Calculated band gaps for crystals of space group Imm2 that contain oxygen

We use VASP to calculate, with r2SCAN, the band gaps of 11 crystals of space group Imm2 that contain oxygen. The table collects the results. All structures here are relaxed beforehand with PBE. We obtain the mean atomic mass from the formula alone, not from the calculations.

```
crystal    band gap (eV)  mean atomic mass (u)
Sr2IrS2O2          0.000                 66.23
Sr2PtS2O2          0.000                 66.63
Sr2TaS2O2          0.000                 64.62
BaRu2PbO6          0.000                 64.27
BaSrRu2O6          0.000                 52.31
SrAl2PbO6          0.462                 44.48
TiRuGe2O8          0.768                 35.18
SrAl2SnO6          1.770                 35.63
Ge2N2O             2.953                 37.85
KLaZr2O6           4.164                 45.64
CaHfAl2O6          4.638                 36.85
```

The mean band gap comes to 0.372 eV for the 6 crystals that contain strontium, against 2.505 eV for the rest. On the whole, the crystals with the larger band gap have the lower mean atomic mass. Compare KLaZr2O6 and TiRuGe2O8. The band gap of KLaZr2O6 is larger, 4.164 eV against 0.768 eV, but its mean atomic mass is higher: 45.64 u against 35.18 u.